Notes on crystals that contain titanium: formation energy and density

Below are 8 crystals that contain titanium. For each, the formation energy and density were calculated with PBEsol, using VASP 6.6.1.

```
crystal	structure	formation energy (eV/atom)	density (g/cm³)
ZrHfTiN3	P2/m	-1.937	9.2
TiMo2N	P6_3/mmc	-0.230	7.9
Hf2TiNiSi4	Pm	-0.617	7.8
HfTiTaVSi8	Cm	-0.499	6.6
CsLaTi2Te6	P-6m2	-0.846	6.4
ZrTiO4	P4/mmm	-3.175	5.6
ZrTi2PdSi4	Pm	-0.679	5.5
Ti2Al5Mo	Pmm2	-0.330	4.4
```

- In this table, the density and the formation energy show no clear relation.
- Among these crystals, the formation energy of TiMo2N is highest, namely -0.230 eV/atom. That of ZrTiO4 is lowest, namely -3.175 eV/atom.
- We may divide the table into two groups. The 3 crystals that contain zirconium have a mean formation energy of -1.930 eV/atom. The others have one of -0.504 eV/atom.